Calculated maximum zone-centre phonon frequency without LO shift, density, minimum direct gap and minimum optical phonon frequency for crystals that contain mercury

The unnamed code was used with PBE+D3(BJ) for all entries. The table holds maximum zone-centre phonon frequency without LO shift, density, minimum direct gap and minimum optical phonon frequency. It covers 6 crystals that contain mercury.

```
crystal,"max. phonon at Γ, no LO shift (cm⁻¹)",density (g/cm³),minimum direct gap (eV),min. optical phonon at Γ (cm⁻¹)
HgSe (P3_221),208.63,8.98,0.70,29
HgPbTeSe (R3m),141.76,7.22,0.89,13
HgPbI4 (R-3m),128.18,6.55,1.59,15
ZnHgI4 (P-4m2),195.32,5.67,1.55,15
SrHgPBr (Pmm2),330.03,5.67,0.93,41
CdHgCl4 (C2/m),216.86,4.91,2.56,33
```

The density and the minimum direct gap tend to move in opposite directions. A higher density usually comes with a smaller minimum direct gap. An exception is HgPbI4 compared with SrHgPBr. Its density is higher: 6.55 g/cm³ versus 5.67 g/cm³. Its minimum direct gap is larger: 1.59 eV versus 0.93 eV. Among these crystals, HgSe has the highest density. CdHgCl4 has the lowest one.